**Comparing crystals that contain barium by Young's modulus, effective hole mass and volume per atom**

Here we look at 10 crystals that contain barium. For each one, the table gives the Young's modulus, effective hole mass and volume per atom as calculated with PBEsol using the unnamed plane-wave code.

```
crystal          structure  Young's modulus (GPa)  hole mass (mₑ)  volume per atom (Å³)
Ba3In2O6            I4/mmm                    102            0.92                17.060
Ba3Bi2O6            I4/mmm                     87            0.19                18.951
BaSrHf2O6             Amm2                    239            0.86                14.103
Ba2Sr3Ta2Nb2O15       P3m1                     98            1.44                13.529
Ba3Hf2PbO9          P4/mmm                    228            0.64                14.757
BaTaAlPbO6           F-43m                    256            0.84                12.249
BaNa3Sr2P3            Amm2                     68            0.31                25.631
Ba2Na3SrP3            Amm2                     63            0.32                26.550
BaSe3               P4/mbm                     74            0.56                25.888
BaSrCa2Sb2O           I4mm                     72            0.19                28.229
```

A quick scan shows that the Young's modulus ranges from 63 GPa for Ba2Na3SrP3 up to 256 GPa for BaTaAlPbO6. Next, compare Young's modulus and volume per atom. In this table, a higher Young's modulus usually goes along with a smaller volume per atom. Exceptions do occur, such as Ba3Hf2PbO9 compared with Ba2Sr3Ta2Nb2O15. With 228 GPa against 98 GPa, Ba3Hf2PbO9 has the higher Young's modulus, but its volume per atom (14.757 Å³) is larger than that of Ba2Sr3Ta2Nb2O15 (13.529 Å³). Here is another way to group the data. Taking only the 7 crystals that contain oxygen, the mean Young's modulus is 155 GPa. All the others give 68 GPa.

Calculations of this kind do not tell us whether all of these crystals can be made, and some of them exist only on paper.